## A comparison of defect formation energy and maximum shift of a host atom in point defects in crystals that contain silicon

This section looks at 7 point defects in crystals that contain silicon. For each of them, the defect formation energy and maximum shift of a host atom were calculated with PET-OMat-S, using UPET.

| crystal | crystal structure | defect | defect formation energy (eV) | max. shift of a host atom (Å) |
|---|---|---|---|---|
| Si | I4_1/amd | N interstitial, cell of 33 atoms | 0.1 | 0.45 |
| WMoSi3Ge | Amm2 | W-on-Mo antisite, cell of 36 atoms | 0.5 | 0.01 |
| ZrCuSiAs | P4/nmm | Cu-on-Si antisite, cell of 32 atoms | 1.1 | 0.06 |
| MoSi2C3 | P3m1 | Si-on-C antisite (next to 3 Mo and 1 Si), cell of 24 atoms | 1.4 | 0.30 |
| SiGe5N8 | Pm | Cu interstitial, cell of 29 atoms | 2.1 | 0.41 |
| Ti3WSi4 | Pmm2 | Si-on-Ti antisite (site 3 of 3), −0.5% biaxial strain in the (001) plane, cell of 32 atoms | 2.1 | 0.18 |
| YbSi | Cmcm | Yb vacancy, cell of 31 atoms | 3.1 | 0.08 |

Comparing the maximum shift of a host atom with the defect formation energy does not show a clear pattern in this table. The maximum shift of a host atom ranges from 0.01 Å for the W-on-Mo antisite in WMoSi3Ge up to 0.45 Å for the N interstitial in Si.